Listed here are 13 crystals of space group P4/mmm together with their mean nearest-neighbour distance and density. The calculations used PBEsol as implemented in GPAW. Mean atomic masses come straight from the formulas, not from the calculations.

```
crystal     mean nearest-neighbour distance (Å)  density (g/cm³)  mean atomic mass (u)
CuIr                                       2.63           16.418                127.88
Hf2NiIr                                    2.75           15.513                151.97
TiPt                                       2.74           13.112                121.47
MnFe2CoPt2                                 2.55           13.111                102.62
Cu9Pt2Rh                                   2.58           11.979                 88.75
Lu6ZnSnC2                                  2.53           10.193                125.79
Mn3Zn4Re                                   2.56            9.691                 76.57
Fe3Co2Ni                                   2.43            8.579                 57.35
LuTiH4                                     1.96            7.437                 37.81
InPbS2                                     2.88            6.719                 96.53
Sr2NbBiO6                                  2.21            6.219                 57.31
Rb2CdPbI6                                  3.20            4.637                125.19
LaGa2InS6                                  2.56            4.575                 58.55
```

As a rule, the entries with a larger mean nearest-neighbour distance are also those with a higher mean atomic mass. Compare Cu9Pt2Rh with Lu6ZnSnC2. Cu9Pt2Rh has the larger mean nearest-neighbour distance, 2.58 Å against 2.53 Å, and still its mean atomic mass of 88.75 u is lower than the 125.79 u of Lu6ZnSnC2. Calculations of this kind do not show whether all of these crystals can be made, and some exist only on paper.